**Lattice parameter a and band gap on the k-point mesh across a set of crystals of space group P-3c1**

The values in this table were calculated, not taken from elsewhere: lattice parameter a and band gap on the k-point mesh for 7 crystals of space group P-3c1, from PBE+U runs in VASP 6.6.1. Zero stands for any gap under 0.1 eV.

| crystal | a (Å) | gap on the k-point mesh (eV) |
|---|---|---|
| Mg4V2O9 | 5.08 | 2.2 |
| Ta2Mn4O9 | 5.38 | 3.0 |
| BaFe2Si2O8 | 5.45 | 3.3 |
| Ta2Ni4O9 | 5.15 | 3.7 |
| SrCr2Si2O8 | 5.26 | 2.2 |
| BaFe2Ge2O8 | 5.59 | 3.3 |
| Mg2Zr2Cr2O9 | 5.25 | 3.5 |

There was no clear trend between the lattice parameter a and the band gap on the k-point mesh in this set. With almost equal lattice parameter a, 5.26 Å for SrCr2Si2O8 and 5.25 Å for Mg2Zr2Cr2O9, the two still differed clearly in band gap on the k-point mesh, 2.2 eV against 3.5 eV. Of all the crystals in the table, BaFe2Ge2O8 came out with the largest lattice parameter a, 5.59 Å, while Mg4V2O9 came out with the smallest lattice parameter a, 5.08 Å.